## Calculated band gap and effective hole mass for crystals that contain calcium

For 10 crystals that contain calcium, the table gives the band gap and effective hole mass as calculated with WC in FLEUR MaX-R8.1. The crystal structures were relaxed beforehand with r2SCAN, a different method from the one used for these values. One column is not a calculated result: the mean atomic mass, which is fixed by the formula.

| crystal | mean atomic mass (u) | band gap (eV) | hole mass (mₑ) |
|---|---|---|---|
| CaMg2Bi2 (P-3m1) | 101 | 0.485 | 0.1 |
| Sr2CaTe3 (P-3m1) | 100 | 1.609 | 0.3 |
| SrCaTe2 (P4/mmm) | 96 | 1.584 | 0.3 |
| Ca2AuP (Heusler) | 77 | 0.314 | 0.1 |
| Sr2CaSe3 (P-3m1) | 75 | 2.059 | 0.4 |
| SrCa2AsBr3 (P4/mmm) | 69 | 1.312 | 0.3 |
| SrCaS2 (P4/mmm) | 48 | 2.305 | 0.5 |
| Ca2ZnWO6 (I4/m) | 43 | 3.042 | 0.7 |
| CaCl2 (rutile) | 37 | 5.254 | 2.1 |
| CaAl2C2 (P-3m1) | 24 | 0.742 | 0.5 |

On the whole, the effective hole mass is smaller where the mean atomic mass is higher. Against this tendency, Sr2CaTe3 has a higher mean atomic mass than Ca2AuP (100 u against 77 u) and still a larger effective hole mass (0.3 mₑ against 0.1 mₑ).